### The substitution energy and change in volume per atom of point defects in crystals that contain cobalt

This table covers 15 point defects in crystals that contain cobalt. Their substitution energy and change in volume per atom were obtained from calculations with PBEsol in VASP.

| crystal | crystal structure | defect | substitution energy (eV) | change in volume (%) |
|---|---|---|---|---|
| Nb4Co4Sn3Pb | P-43m | Bi-doped, cell of 24 atoms | 1.3 | 0.799 |
| CoCuSi4 | R-3m | Ni-doped, cell of 24 atoms | 0.6 | 0.938 |
| TaCo2 | cubic Laves | Mo-doped, cell of 24 atoms | 0.7 | 2.299 |
| CoRh2O4 | spinel | Ga-doped, cell of 28 atoms | -1.4 | 0.492 |
| CoNiSi2 | Pmmm | Al-doped, −3.6% biaxial strain in the (100) plane, cell of 32 atoms | 2.4 | 3.574 |
| CoSi2 | R-3m | Al-doped, −2.25% biaxial strain in the (111) plane, cell of 24 atoms | 3.2 | 2.281 |
| Co4Si3Ge | R3 | Zn-doped, cell of 32 atoms | 2.4 | 1.808 |
| CoNi3Si2 | Pmc2_1 | As-doped, cell of 24 atoms | 1.2 | 1.313 |
| CoSe | NiAs type | Sb-doped, cell of 36 atoms | 2.7 | 4.956 |
| CoPdSO | R3m | F-doped, cell of 28 atoms | -0.7 | 0.673 |
| Co2CuS4 | spinel | Ga-doped, cell of 28 atoms | -0.6 | 1.692 |
| Al5Co2 | P6_3/mmc | Si-doped, cell of 28 atoms | 0.3 | -0.495 |
| CoRh | R-3m | Cu-doped, cell of 32 atoms | 0.1 | 0.250 |
| CoCu2SnS4 | I-42m | Pb-doped, cell of 32 atoms | 1.2 | 4.071 |
| VCoSi | I-4m2 | Hf-doped, −1% biaxial strain in the (001) plane, cell of 24 atoms | 0.4 | 1.656 |

Al-doped CoSi2 shows the highest substitution energy in the table (3.2 eV), while Ga-doped CoRh2O4 shows the lowest substitution energy (-1.4 eV). In most pairs of crystals, the one whose substitution energy is higher also has the larger change in volume per atom. Bi-doped Nb4Co4Sn3Pb has a higher substitution energy than Ga-doped Co2CuS4 (1.3 eV against -0.6 eV), yet its change in volume per atom is smaller, at 0.799 % against 1.692 %. A mean substitution energy of 1.7 eV applies to the 6 crystals that contain silicon, while the rest average 0.4 eV. The energies listed apply to neutral defects, taking the pure elements as the source and sink of exchanged atoms.